**Point defects in crystals that contain manganese: density of states near the Fermi level and maximum atomic spin moment**

For 8 point defects in crystals that contain manganese, we calculated the density of states near the Fermi level and maximum atomic spin moment with r2SCAN in VASP 6.6.1, and the results are gathered in the table below. Before these calculations, the structures were relaxed with a different method, PBEsol.

| crystal | crystal structure | defect | DOS within 0.4 eV of the Fermi level (states/eV per atom) | max. spin moment of an atom (μB) |
|---|---|---|---|---|
| TaNbMn4 | F-43m | Mn-on-Nb antisite, cell of 24 atoms | 0.86 | 3.29 |
| Mn3AlC | Pm-3m | 25% B | 0.68 | 2.42 |
| MnAlCo2 | Heusler | Ir-doped, cell of 32 atoms | 0.66 | 2.95 |
| LiMnAs | P4/nmm | As vacancy, cell of 23 atoms | 0.56 | 3.69 |
| MnZn | CsCl type | Mn-on-Zn antisite, cell of 32 atoms | 0.54 | 3.56 |
| MnAu | CsCl type | Mn-on-Au antisite, cell of 32 atoms | 0.49 | 4.11 |
| Mn2AlB2 | Cmmm | 25% C | 0.45 | 1.72 |
| ScMnAsO | P4/nmm | Cd-doped, cell of 32 atoms | 0.44 | 2.45 |

The Mn-on-Nb antisite in TaNbMn4 has the highest density of states near the Fermi level of the table, 0.86 states/eV per atom. At the other end is Cd-doped ScMnAsO, with 0.44 states/eV per atom. For this set of crystals, the density of states near the Fermi level and the maximum atomic spin moment vary without any clear link between them.